Using UPET, PET-OMAD-S calculations were carried out for 7 crystals of space group Pmmn that contain arsenic. The table holds their calculated lattice parameter b and lattice parameter a.

| crystal | b (Å) | a (Å) |
|---|---|---|
| TaAsP | 8.15 | 3.31 |
| ScTaInAs | 5.48 | 3.47 |
| ScTaCdAs | 5.41 | 3.47 |
| MgScTaAs | 5.31 | 3.41 |
| ScTaAlAs | 5.30 | 3.41 |
| ScTaZnAs | 5.25 | 3.50 |
| Al2AsP | 5.13 | 3.60 |

Of all entries, Al2AsP gave the largest lattice parameter a (3.60 Å) and TaAsP the smallest (3.31 Å). The lattice parameter a mostly fell as the lattice parameter b rose across the table. Against this, ScTaInAs had a larger lattice parameter b than MgScTaAs (5.48 Å and 5.31 Å), while its lattice parameter a was larger (3.47 Å and 3.41 Å).